Calculated mean nearest-neighbour distance and density of crystals that contain oxygen

Calculations with r2SCAN-L in VASP 6.6.1 provide the mean nearest-neighbour distance and density of 12 crystals that contain oxygen, which are set out in the table below. It should be kept in mind that the mean atomic mass is determined by the formula and is not an outcome of the calculations.

```
crystal                    mean atomic mass (u)  mean nearest-neighbour distance (Å)  density (g/cm³)
SiO2 (P4_12_12)                           20.03                                 1.61              2.4
Si3SnO8 (Cmmm)                            27.58                                 1.81              5.2
MgZnO2 (P-4m2)                            30.42                                 1.97              4.3
Li2O (antifluorite)                        9.96                                 1.97              2.1
TiO (P-62m)                               31.93                                 2.01              5.1
SnO2 (rutile)                             50.24                                 2.07              6.8
MgZnO2 (P4/mmm)                           30.42                                 2.12              5.3
SrHfO3 (R-3c)                             62.82                                 2.17              7.6
SrZrO3 (R-3c)                             45.37                                 2.18              5.4
SrSnO3 (cubic perovskite)                 50.87                                 2.21              6.2
TaO (rock salt)                           98.47                                 2.24             14.5
Bi2TeO2 (I4/mmm)                         115.51                                 2.57              9.4
```

Of all the crystals listed, Bi2TeO2 shows the largest mean nearest-neighbour distance (2.57 Å), while the smallest mean nearest-neighbour distance belongs to SiO2 (1.61 Å). Looking across the table, the mean atomic mass is mostly higher where the mean nearest-neighbour distance is larger, even if this does not hold for every pair of crystals. The comparison between Li2O and Si3SnO8 does not fit this picture. The mean nearest-neighbour distance of Li2O is 1.97 Å, larger than the 1.81 Å of Si3SnO8, but the mean atomic mass of Li2O is lower, at 9.96 u compared with 27.58 u. Although the mean nearest-neighbour distance of SrSnO3 (2.21 Å) is almost identical to that of TaO (2.24 Å), the two differ markedly in mean atomic mass, with 50.87 u against 98.47 u.